Table of minimum optical phonon frequency and maximum zone-centre phonon frequency without LO shift for crystals of space group C2/m that contain tin

Each row gives minimum optical phonon frequency and maximum zone-centre phonon frequency without LO shift for one of 8 crystals of space group C2/m that contain tin. The numbers were calculated with PET-OMat-S, using UPET 0.3.1.

\begin{tabular}{lrr}
\hline
crystal & min. optical phonon at Γ (cm⁻¹) & max. phonon at Γ, no LO shift (cm⁻¹) \\
\hline
V2NiSnO8 & 136.2 & 948.4 \\
Ta2NiSnO8 & 97.8 & 908.1 \\
Nb2NiSnO8 & 125.3 & 900.1 \\
La2MnSnO6 & 38.3 & 608.2 \\
ZrPt2SnS8 & -101.0 & 324.0 \\
Ni3Sn4 & 92.7 & 236.9 \\
Cd2Ni3Sn2 & 69.3 & 221.0 \\
TiWSn6 & -124.5 & 180.5 \\
\hline
\end{tabular}

Of all entries, V2NiSnO8 has the highest minimum optical phonon frequency, 136.2 cm⁻¹. TiWSn6 has the lowest one, −124.5 cm⁻¹. Where the maximum zone-centre phonon frequency without LO shift is higher, the minimum optical phonon frequency is usually higher too.

An example against the trend: La2MnSnO6 has a maximum zone-centre phonon frequency without LO shift of 608.2 cm⁻¹, Ni3Sn4 one of 236.9 cm⁻¹. The minimum optical phonon frequency of La2MnSnO6 is 38.3 cm⁻¹, which is lower than 92.7 cm⁻¹ for Ni3Sn4. Among the entries, 5 contain nickel. Their minimum optical phonon frequency averages 104.3 cm⁻¹, while the other crystals average −62.4 cm⁻¹. The table follows the usual convention of writing imaginary phonon frequencies as negative values. A structure with such a frequency is not stable in this form.